### Table of calculated minimum optical phonon frequency, lattice parameter c and Fermi velocity: crystals of the CdI2 type

We calculate the minimum optical phonon frequency, lattice parameter c and Fermi velocity of 18 crystals of the CdI2 type with PBEsol, using GPAW, and collect the values in the table below.

| crystal | min. optical phonon at Γ (cm⁻¹) | c (Å) | mean Fermi velocity (×10⁵ m/s) |
|---|---|---|---|
| NaGe2 | 113.8 | 5.011 | 5.1 |
| Cr2C | 269.7 | 4.217 | 3.8 |
| HfTe2 | 103.6 | 6.603 | 5.2 |
| MgSi2 | 130.4 | 4.851 | 8.8 |
| Al2Ni | 171.3 | 6.055 | 6.3 |
| Co2Rh | 111.3 | 6.174 | 3.1 |
| BaGe2 | 103.6 | 5.250 | 4.3 |
| Ag2O | 129.8 | 4.974 | 3.9 |
| Ta2Nb | -67.6 | 7.447 | 4.6 |
| CoCu2 | 106.9 | 6.224 | 3.9 |
| SrSi2 | 156.5 | 5.036 | 6.2 |
| CaSi2 | 186.7 | 4.817 | 6.5 |
| Ni2Rh | 115.2 | 6.142 | 2.8 |
| WMo2 | 177.4 | 2.716 | 7.6 |
| NbRe2 | 29.4 | 6.996 | 5.3 |
| Ta2B | 127.6 | 5.001 | 4.0 |
| Al2In | 42.0 | 7.467 | 13.0 |
| Al2Co | 174.1 | 6.079 | 4.6 |

- The table shows a tendency for the lattice parameter c to decrease as the minimum optical phonon frequency increases.
- Counter to this tendency, the lattice parameter c of Al2Co (6.079 Å) is larger than that of Ta2B (5.001 Å), even though the minimum optical phonon frequency of Al2Co is higher (174.1 cm⁻¹ vs 127.6 cm⁻¹).
- The minimum optical phonon frequency ranges from -67.6 cm⁻¹ for Ta2Nb to 269.7 cm⁻¹ for Cr2C.

In this table, a negative frequency denotes an imaginary mode. Such a mode shows that the crystal does not remain stable in the given structure.